## Calculated formation energy and volume per atom of crystals of space group P-3m1

Here we look at 11 crystals of space group P-3m1. Their formation energy and volume per atom were calculated in VASP with PBE, and the table below shows the results. The column with the mean atomic mass is derived from the formula and does not come from the calculations.

```
crystal     formation energy (eV/atom)  mean atomic mass (u)  volume per atom (Å³)
Pr3Mn7C2                         0.094                  69.3                  15.0
NbMo3N4                         -0.569                  54.6                  10.3
Ti3TaN4                         -1.317                  47.6                  10.2
AlIn2P3                         -0.086                  58.3                  19.6
Ba3Hf2SnO9                      -3.020                  68.8                  14.7
CdPb2Se3                        -0.532                 127.3                  27.8
Co2NiRu3                         0.267                  80.0                  12.5
TiNbMn4                         -0.194                  60.1                  12.9
Rb2SnF6                         -2.740                  44.8                  18.2
V4Ga2PN                         -0.525                  48.5                  13.3
Na3AsP2H18                       0.167                   9.3                   9.3
```

For this set of crystals, the mean atomic mass neither rises nor falls in any recognisable way with the formation energy. The formation energy is highest for Co2NiRu3, at 0.267 eV/atom, and lowest for Ba3Hf2SnO9, at -3.020 eV/atom.